For 8 crystals that contain magnesium we compute the minimum direct gaps with revPBE+D3 in GPAW. The table gives the values. The structures come from a prior relaxation with PBE. We compute the mean atomic mass from the formula rather than from the simulations.

\begin{tabular}{lrr}
\hline
crystal & minimum direct gap (eV) & mean atomic mass (u) \\
\hline
MgHg3SeS3 (Pm) & 0.2 & 100 \\
MgZn2O3 (P3m1) & 1.3 & 34 \\
MgZnSe2 (P3m1) & 1.7 & 62 \\
MgCdS2 (P3m1) & 2.0 & 50 \\
Mg3ZnO4 (Pm-3m) & 3.3 & 25 \\
Mg3ZnO4 (Cmmm) & 3.3 & 25 \\
Mg3ZnO4 (P4/mmm) & 3.4 & 25 \\
Mg3ZnO4 (C2/m) & 3.6 & 25 \\
\hline
\end{tabular}

Crystals with a higher mean atomic mass mostly have a smaller minimum direct gap. MgZnSe2 departs from this tendency. Its mean atomic mass is higher than that of MgZn2O3 (62 u against 34 u), but its minimum direct gap is larger (1.7 eV against 1.3 eV). Among the crystals, Mg3ZnO4 (C2/m) reaches the largest minimum direct gap with 3.6 eV, while MgHg3SeS3 shows the smallest minimum direct gap with 0.2 eV. The mean minimum direct gap is 3.0 eV among the 5 crystals that contain oxygen and 1.3 eV among the others.